# Band gaps of crystals of space group I-42m

For 14 crystals of space group I-42m, the table gives the band gaps as calculated with HSE06 in VASP. Before these calculations, the structures had been relaxed with another method, PBEsol. The mean atomic mass follows from the chemical formula alone and did not need any calculation.

```
crystal	band gap (eV)	mean atomic mass (u)
GaIn3Te4	0.000	116
Na2FeSnS4	2.084	44
In4SbAs3	0.337	101
Hf3SnO8	5.371	65
In4SbP3	0.994	84
KAg2AsO4	1.708	49
In4SbAsP2	0.690	90
Al4SbAs3	1.797	57
Ga4SbAs3	1.072	78
Ga4Bi2SbP	0.000	106
Cu2ZnSnSe4	0.605	78
ZrZnCu2Se4	1.819	75
Hf3TiO8	5.073	59
Cu2ZnSnS4	1.160	55
```

A higher mean atomic mass mostly goes with a smaller band gap in this table. Compare Hf3SnO8 with KAg2AsO4. The mean atomic mass of Hf3SnO8 is higher (65 u against 49 u), while its band gap is larger (5.371 eV against 1.708 eV). The series Al4SbAs3 1.797 eV, Ga4SbAs3 1.072 eV, In4SbAs3 0.337 eV replaces one element by the next in its group, and each step lowers the band gap. For the 3 crystals that contain oxygen, the band gap averages 4.051 eV. The other crystals average 0.960 eV.